**Results for crystals of space group P6_422: band gap, lattice parameter a and density**

The table below lists the band gap, lattice parameter a and density of 6 crystals of space group P6_422, calculated with PBEsol in SIESTA.

| crystal | band gap (eV) | a (Å) | density (g/cm³) |
|---|---|---|---|
| SiO2 | 5.73 | 5.088 | 2.4 |
| HgTe | 0.00 | 4.521 | 8.9 |
| SnO2 | 1.86 | 5.878 | 3.8 |
| MgTe | 1.60 | 4.428 | 4.2 |
| TiO2 | 3.44 | 5.687 | 2.3 |
| GeO2 | 2.91 | 5.334 | 3.5 |

Among the entries, SiO2 has the largest band gap, at 5.73 eV, and HgTe has the smallest band gap, at 0.00 eV. The data suggest an inverse link between density and band gap, in the sense that a smaller band gap is mostly found together with a higher density. A counterexample is provided by SiO2 and TiO2. The former has the higher density, 2.4 g/cm³ as opposed to 2.3 g/cm³, but the larger band gap, 5.73 eV as opposed to 3.44 eV.